**Crystals that contain carbon: densities of states near the Fermi level**

Below are the densities of states near the Fermi level of 13 crystals that contain carbon. The calculations used PBE as implemented in GPAW. These calculations start from structures relaxed with PBEsol. Mean atomic masses need no calculation of the kind above. They are read off the chemical formula.

```
crystal    structure  DOS within 0.2 eV of the Fermi level (states/eV per atom)  mean atomic mass (u)
BAsC2           Pmm2                                                       0.02                    27
Na6SeC         P-6m2                                                       0.21                    29
Si2GeC           R3m                                                       0.13                    35
TiNbCN           R3m                                                       0.34                    42
TiAlMoC       P6_3mc                                                       0.43                    46
ScTaC2          R-3m                                                       0.14                    62
HfTiCN           R3m                                                       0.30                    63
TaNb3V2C3         Cm                                                       0.40                    66
TaNbVC2          R3m                                                       0.39                    70
CrMoTe2C2       P2/m                                                       0.44                    71
Ta3Nb2C5          Cm                                                       0.81                    79
WMoC           I-4m2                                                       0.41                    97
Ta5VC4         P-3m1                                                       0.64                   100
```

Compared pair by pair, the crystal whose mean atomic mass is higher usually has the higher density of states near the Fermi level too. The tendency does not hold for TaNbVC2 and TiAlMoC. Although TaNbVC2 has a higher mean atomic mass (70 u against 46 u), its density of states near the Fermi level of 0.39 states/eV per atom is lower than the 0.43 states/eV per atom of TiAlMoC. The density of states near the Fermi level is highest for Ta3Nb2C5, at 0.81 states/eV per atom, and lowest for BAsC2, at 0.02 states/eV per atom. For the 5 entries that contain tantalum, the mean density of states near the Fermi level comes to 0.48 states/eV per atom. The other entries average 0.28 states/eV per atom.